The following table gives the longitudinal speed of sound, shear modulus and density for 13 crystals that contain aluminium. The values are results of PET-MAD-S 1.6 calculations run in UPET.

| crystal | longitudinal speed of sound (km/s) | shear modulus (GPa) | density (g/cm³) |
|---|---|---|---|
| Al4Co3Ru (Im-3m) | 7.47 | 140.5 | 6.7 |
| Al4RhRu3 (Im-3m) | 6.62 | 114.6 | 8.1 |
| AlIrMo6 (P-4m2) | 5.61 | 107.8 | 10.8 |
| TiAlRhRu (P4mm) | 6.22 | 102.8 | 8.3 |
| TiNbAl6 (Cmmm) | 7.67 | 94.1 | 4.0 |
| NbAl10W (P321) | 6.43 | 67.0 | 4.9 |
| AlPt7 (Fm-3m) | 4.04 | 65.4 | 19.2 |
| Al2In3As2P3 (Cm) | 5.06 | 34.0 | 4.3 |
| AlIn2Sb2N (I-4m2) | 4.20 | 25.1 | 5.6 |
| Mg10Al3Sn (Cm) | 5.70 | 24.4 | 2.4 |
| Al2Ga3In3Sb8 (Cm) | 3.84 | 23.9 | 5.2 |
| AlGa2Cd3Sb3Te3 (Cm) | 3.58 | 20.5 | 5.4 |
| NaAlGa3 (P6/mmm) | 3.71 | 11.4 | 4.4 |

The shear modulus and the longitudinal speed of sound show a broad tendency to go together. Crystals with a higher shear modulus mostly also have a higher longitudinal speed of sound. Against this tendency, AlIrMo6 has a higher shear modulus than NbAl10W (107.8 GPa and 67.0 GPa) but a lower longitudinal speed of sound (5.61 km/s and 6.43 km/s). The highest shear modulus in the table belongs to Al4Co3Ru (140.5 GPa), whereas the lowest shear modulus is found for NaAlGa3 (11.4 GPa).